### Crystals of two elements compared by elastic constant C11 and Debye temperature

Listed are 20 crystals of two elements together with their elastic constant C11 and Debye temperature. The values were calculated in VASP with PBEsol. The mean atomic mass is included for reference. It is derived from the composition, not calculated.

```
crystal	structure	mean atomic mass (u)	C11 (GPa)	elastic Debye temperature (K)
TiSi2	P6_222	35	343	742.05
Mg3Cd	Cu3Au type	46	58	261.75
ZrV2	cubic Laves	64	176	194.16
BaSi2	P-3m1	64	117	335.37
LiI	wurtzite	67	22	120.68
YAs	rock salt	82	201	352.48
NiPd	P4/mmm	83	320	392.86
ZrAs	P6_3/mmc	83	185	389.30
InAs	Pa-3	95	89	234.30
WN	wurtzite	99	384	346.31
PdRh3	Cu3Au type	104	394	445.02
Nb7Au	Im-3m	106	291	346.70
SrTe2	I4/mcm	114	61	198.38
BaRh2	cubic Laves	114	152	230.71
PtRu3	Cu3Au type	125	547	515.11
In2Pt	antifluorite	142	145	202.79
In2Au	CdI2 type	142	58	136.28
ScIr2	cubic Laves	143	350	362.50
Cs2Pt	P6_3/mmc	154	33	100.44
HfAu	P4/nmm	188	211	257.14
```

Among the crystals listed, PtRu3 has the highest elastic constant C11, at 547 GPa, and LiI the lowest, at 22 GPa. Crystals with a higher elastic constant C11 tend, on the whole, to have a higher Debye temperature as well.

The tendency does not hold for ZrV2 and Mg3Cd. With an elastic constant C11 of 176 GPa, ZrV2 exceeds Mg3Cd (58 GPa) in this respect, but its Debye temperature of 194.16 K is lower than that of Mg3Cd, which is 261.75 K. Of the crystals listed, 3 contain indium. Their elastic constant C11 averages 97 GPa, while the remaining crystals average 226 GPa.